Crystals of four elements: effective hole mass, static permittivity and refractive index

For a first look at crystals of four elements, the table shows the effective hole mass, static permittivity and refractive index of 7 of them, as calculated with PBEsol in VASP. The mean atomic mass only depends on which atoms are in the formula, so it is not part of the calculated results.

| crystal | structure | hole mass (mₑ) | static relative permittivity | mean atomic mass (u) | long-wavelength refractive index |
|---|---|---|---|---|---|
| CaZnTeSe | R3m | 0.38 | 9.1 | 78 | 2.50 |
| MgZrAlIr | F-43m | 0.62 | 37.2 | 84 | 4.39 |
| Sr4H4Br3Cl | I4mm | 0.75 | 9.4 | 52 | 2.00 |
| Cs2LiBiBr6 | Fm-3m | 1.43 | 16.4 | 96 | 2.00 |
| KLiTa2O6 | C2 | 1.61 | 12.6 | 50 | 1.94 |
| LaScAl2O6 | P-3m1 | 1.66 | 21.7 | 33 | 2.05 |
| YInSi2O7 | C2 | 2.36 | 9.2 | 34 | 1.84 |

The effective hole mass runs from 0.38 mₑ for CaZnTeSe up to 2.36 mₑ for YInSi2O7. The effective hole mass and the refractive index tend to move in opposite directions: where the effective hole mass is larger, the refractive index is mostly lower.

The trend is not followed by LaScAl2O6 and Sr4H4Br3Cl. The effective hole mass of LaScAl2O6 is larger (1.66 mₑ, against 0.75 mₑ for Sr4H4Br3Cl), while the refractive index of LaScAl2O6, at 2.05, is higher than the 2.00 of Sr4H4Br3Cl. The 3 crystals that contain oxygen have a mean effective hole mass of 1.88 mₑ. For the others, the mean is 0.79 mₑ.